My calculations with PET-OMat-S in UPET gave the volume per atom, transverse speed of sound and elastic constant C33 of the 10 crystals of space group I-4m2 that contain sulfur shown in the table. The column with the mean atomic mass only depends on the formula, so it is not a calculated result.

```
crystal     mean atomic mass (u)  volume per atom (Å³)  transverse speed of sound (km/s)  C33 (GPa)
Zn2HgS3                     71.3                  22.3                               2.2         85
Zn5TeSe2S2                  67.7                  23.3                               2.4         78
MgZn2Se2S                   57.5                  23.5                               2.4         78
Hg3SeS2                    124.1                  28.2                               1.5         58
Hg5TeSe2S2                 135.3                  30.4                               1.4         50
Cd5TeSe2S2                  91.2                  29.5                               1.8         56
Hg5Te2S3                   135.4                  30.7                               1.4         50
Cd5Se2S3                    81.6                  27.6                               1.9         62
Mg3SeS2                     36.0                  24.3                               2.7         63
Mg5Se3S2                    42.3                  25.4                               2.4         61
```

For Zn5TeSe2S2 2.4 km/s, Cd5TeSe2S2 1.8 km/s, Hg5TeSe2S2 1.4 km/s, where only one element changes down a group, I found that the transverse speed of sound goes down with each step. The mean atomic mass and the transverse speed of sound mostly move in opposite directions: when the mean atomic mass is higher, the transverse speed of sound is usually lower. Averaged over the 3 crystals that contain magnesium, the transverse speed of sound is 2.5 km/s. For the remaining crystals the average is 1.8 km/s.